Crystals of the CsCl type, calculated lattice parameter a and formation energy

Calculated lattice parameter a and formation energy of 11 crystals of the CsCl type (MS2, GPAW 26.7.0).

| crystal | a (Å) | formation energy (eV/atom) |
|---|---|---|
| FeW | 2.99 | 0.09 |
| CuPt | 2.97 | -0.08 |
| TaMo | 3.20 | -0.19 |
| LaAg | 3.78 | -0.22 |
| MgAg | 3.29 | -0.23 |
| TaRu | 3.14 | -0.28 |
| AlNi | 2.86 | -0.62 |
| TiRu | 3.06 | -0.81 |
| HfRu | 3.21 | -0.82 |
| AlPd | 3.05 | -0.89 |
| AlIr | 2.99 | -0.91 |

The formation energy does not follow the lattice parameter a in any clear way here. At 0.09 eV/atom, the formation energy of FeW is the highest formation energy in the table. At -0.91 eV/atom, that of AlIr is the lowest formation energy. For CuPt the lattice parameter a is 2.97 Å and the formation energy -0.08 eV/atom, for AlIr they are 2.99 Å and -0.91 eV/atom. Similar lattice parameter a, clearly different formation energy.